**Table of calculated maximum atomic spin moment and change in volume per atom: point defects in crystals that contain copper**

Listed below are the maximum atomic spin moment and change in volume per atom of 8 point defects in crystals that contain copper, as calculated with PBEsol in VASP.

| crystal | crystal structure | defect | max. spin moment of an atom (μB) | change in volume (%) |
|---|---|---|---|---|
| Co2NiCu | Pmm2 | 25% Pt | 1.7 | 2.7 |
| CdCu2SiSe4 | I-4 | 12.5% Mn | 3.7 | 1.3 |
| CuCrO2 | C2/m | Ti-doped, cell of 32 atoms | 2.7 | 0.5 |
| FeCu2GeS4 | I-42m | Ga-doped, cell of 32 atoms | 3.0 | 0.0 |
| ZrCuSiP | P4/nmm | Fe-doped, cell of 32 atoms | 1.5 | −0.4 |
| CrCuSe2 | R3m | 14.3% Co | 3.0 | −0.5 |
| MnAl2Cu | P4/mmm | Co-doped, cell of 32 atoms | 2.1 | −0.9 |
| Mn3CuAs2 | P4mm | 25% P | 3.1 | −2.5 |

When the crystals are compared by maximum atomic spin moment, no consistent pattern in the change in volume per atom emerges. The largest change in volume per atom in the table is found for Co2NiCu with 25% Pt (2.7 %), and the smallest change in volume per atom for Mn3CuAs2 with 25% P (−2.5 %).